I computed the maximum shift of a host atom and outward shift of the neighbours of 11 point defects in crystals that contain molybdenum at the PET-OMat-S+D3(BJ) level with UPET, and the table below summarizes the values.

| crystal | crystal structure | defect | max. shift of a host atom (Å) | mean outward shift of neighbours (Å) |
|---|---|---|---|---|
| Mo4Se7S | Pm | Se vacancy (site 2 of 7), cell of 23 atoms | 0.06 | -0.020 |
| WMo3SeS7 | Cm | S vacancy (site 6 of 7), cell of 23 atoms | 0.04 | -0.016 |
| W2Mo2Se5S3 | P3m1 | S-on-Mo antisite (next to 6 Se), cell of 36 atoms | 0.10 | 0.071 |
| WMo3Se5S3 | P3m1 | S vacancy (site 1 of 3), cell of 35 atoms | 0.13 | 0.024 |
| WMoTeS3 | P3m1 | S vacancy (site 1 of 3), cell of 23 atoms | 0.11 | 0.010 |
| WMo3Se6S2 | Cm | Se vacancy (site 5 of 6), cell of 23 atoms | 0.06 | -0.028 |
| WMoTeSe3 | P3m1 | Mo-on-W antisite (next to 6 Se), cell of 36 atoms | 0.01 | -0.002 |
| WMoO4 | P-6m2 | W vacancy, +2% biaxial strain in the (0001) plane, cell of 23 atoms | 0.11 | 0.058 |
| WMoTe2S2 | Pmn2_1 | S vacancy (site 2 of 2), cell of 23 atoms | 0.14 | 0.096 |
| W3MoSe3S5 | Cm | S vacancy (site 3 of 5), cell of 23 atoms | 0.05 | -0.029 |
| Mo2TeSeS2 | P3m1 | Te-on-S antisite (site 2 of 2), cell of 24 atoms | 0.11 | 0.096 |

Looking at the outward shifts of the neighbours and maximum shifts of a host atom together, a larger outward shift of the neighbours is mostly accompanied by a larger maximum shift of a host atom. For the Mo-on-W antisite in WMoTeSe3 and the Se vacancy in WMo3Se6S2, the trend is reversed: the Mo-on-W antisite in WMoTeSe3 has the larger outward shift of the neighbours of the two (-0.002 Å and -0.028 Å), but the maximum shift of a host atom of the Mo-on-W antisite in WMoTeSe3 (0.01 Å) is smaller than that of the Se vacancy in WMo3Se6S2 (0.06 Å).